**Calculated elastic constant C11, maximum zone-centre phonon frequency without LO shift and elastic constant C12 of crystals of three elements**

For each of 13 crystals of three elements, the table records the elastic constant C11, maximum zone-centre phonon frequency without LO shift and elastic constant C12 as calculated with PET-OMAD-S in UPET 0.3.1.

```
crystal,structure,C11 (GPa),"max. phonon at Γ, no LO shift (cm⁻¹)",C12 (GPa)
Pb3SeS2,I4/mmm,83,176.7,59.77
Lu3ZrSe4,Pm-3m,191,199.8,21.95
InCuAu2,P-6m2,132,207.2,110.24
Hg8SeS7,P3m1,76,281.9,51.60
CuInS2,P-4m2,118,297.7,39.97
LiCdSn,P6_3/mmc,84,321.6,56.84
Rb3La2P3,R-3m,30,363.8,14.84
Co2IrSi3,P4/mmm,315,407.7,194.37
ZrHf3N4,P-6m2,455,633.5,153.75
NbPbC2,P-3m1,187,642.5,118.51
YTaC2,R-3m,434,665.7,117.54
K2W3O9,P-3m1,376,837.2,119.18
ScH2Cl,P6/mmm,144,1345.9,52.00
```

Of the crystals listed, ZrHf3N4 has the highest elastic constant C11, at 455 GPa, and Rb3La2P3 the lowest, at 30 GPa. There is a general tendency for the elastic constant C11 to be higher in crystals with a higher elastic constant C12. Compared with Lu3ZrSe4, Pb3SeS2 has the higher elastic constant C12 (59.77 GPa against 21.95 GPa) and yet the lower elastic constant C11 (83 GPa against 191 GPa). Splitting the table gives a mean elastic constant C11 of 92 GPa for the 3 crystals that contain sulfur and of 235 GPa for all others. Close agreement in elastic constant C12 between NbPbC2 and K2W3O9 (118.51 GPa against 119.18 GPa) is not matched in elastic constant C11, where the values are 187 GPa and 376 GPa.